We calculate the basal-plane product of resistivity and mean free path, c-axis Drude plasma energy and density of 16 crystals of space group P4/mmm with r2SCAN, using the unnamed plane-wave code, and collect the values in the table below.

| crystal | basal-plane product of resistivity and mean free path (×10⁻¹⁶ Ω m²) | c-axis Drude plasma energy (eV) | density (g/cm³) |
|---|---|---|---|
| Ta3Nb | 4.46 | 8.781 | 14.6 |
| NiW | 5.77 | 5.165 | 15.4 |
| PtWMo2 | 6.36 | 7.866 | 15.3 |
| NbRu3Si2 | 6.71 | 3.274 | 9.3 |
| NbMo3 | 7.76 | 7.579 | 9.8 |
| Ti3Ru2Mo | 7.84 | 4.744 | 8.2 |
| TaW2Mo3 | 8.57 | 6.831 | 14.4 |
| CoNiGe2 | 10.00 | 6.026 | 8.8 |
| In4NiAg | 10.38 | 6.357 | 8.0 |
| In2Au | 11.84 | 6.390 | 10.2 |
| ZrVC2 | 13.04 | 5.631 | 6.2 |
| Sc2ZnGa | 14.14 | 3.954 | 5.1 |
| SrAgO2 | 14.49 | 0.692 | 6.4 |
| Pd4SiGe | 15.62 | 8.588 | 9.2 |
| Al2CuIr | 17.46 | 6.600 | 9.8 |
| TiAlMo2 | 18.47 | 6.427 | 7.0 |

In most cases, a crystal with a higher density has a smaller basal-plane product of resistivity and mean free path. An exception is Al2CuIr: its density of 9.8 g/cm³ is higher than that of In4NiAg (8.0 g/cm³), while its basal-plane product of resistivity and mean free path of 17.46 ×10⁻¹⁶ Ω m² is larger than that of In4NiAg (10.38 ×10⁻¹⁶ Ω m²). The density ranges from 5.1 g/cm³ for Sc2ZnGa to 15.4 g/cm³ for NiW. A close match in density, 9.3 g/cm³ for NbRu3Si2 and 9.2 g/cm³ for Pd4SiGe, comes here with a clear gap in basal-plane product of resistivity and mean free path, 6.71 ×10⁻¹⁶ Ω m² against 15.62 ×10⁻¹⁶ Ω m².